## Computed basal-plane product of resistivity and mean free path and c-axis Drude plasma energy of crystals of three elements

For 8 crystals of three elements, the basal-plane product of resistivity and mean free path and c-axis Drude plasma energy were calculated with r2SCAN in the unnamed code. The results are given below. Before the present calculations, each structure was relaxed with PBEsol. Unlike the other columns, the mean atomic mass follows from the formula alone.

```
crystal   structure  mean atomic mass (u)  basal-plane product of resistivity and mean free path (×10⁻¹⁶ Ω m²)  c-axis Drude plasma energy (eV)
LaSiGe     P6_3/mmc                    80                                                                  7.9                            4.775
CoCu2Mo        P4mm                    70                                                                  8.0                            3.568
PdSiGe       P4/nmm                    69                                                                  8.0                            8.275
BaNi2As2     I4/mmm                    81                                                                  8.9                            3.035
TiTaIr2      P4/mmm                   153                                                                  9.0                            4.090
Ta2NbRu3     P4/mmm                   126                                                                 10.8                            4.189
TiCoCu2        P4mm                    58                                                                 11.2                            1.901
LaCuSi     P6_3/mmc                    77                                                                 33.4                            1.396
```

Across the table, LaCuSi is at the top end of the basal-plane product of resistivity and mean free path range with 33.4 ×10⁻¹⁶ Ω m², and LaSiGe is at the bottom end with 7.9 ×10⁻¹⁶ Ω m². The c-axis Drude plasma energy mostly decreases as the basal-plane product of resistivity and mean free path increases, with some exceptions. Compare Ta2NbRu3 and CoCu2Mo: the basal-plane product of resistivity and mean free path is 10.8 ×10⁻¹⁶ Ω m² for Ta2NbRu3 and 8.0 ×10⁻¹⁶ Ω m² for CoCu2Mo, so Ta2NbRu3 has the larger basal-plane product of resistivity and mean free path. Its c-axis Drude plasma energy is nevertheless higher, at 4.189 eV against 3.568 eV. With basal-plane product of resistivity and mean free path values of 7.9 ×10⁻¹⁶ Ω m² and 8.0 ×10⁻¹⁶ Ω m², LaSiGe and PdSiGe are close in basal-plane product of resistivity and mean free path. Their c-axis Drude plasma energy values, 4.775 eV and 8.275 eV, are not.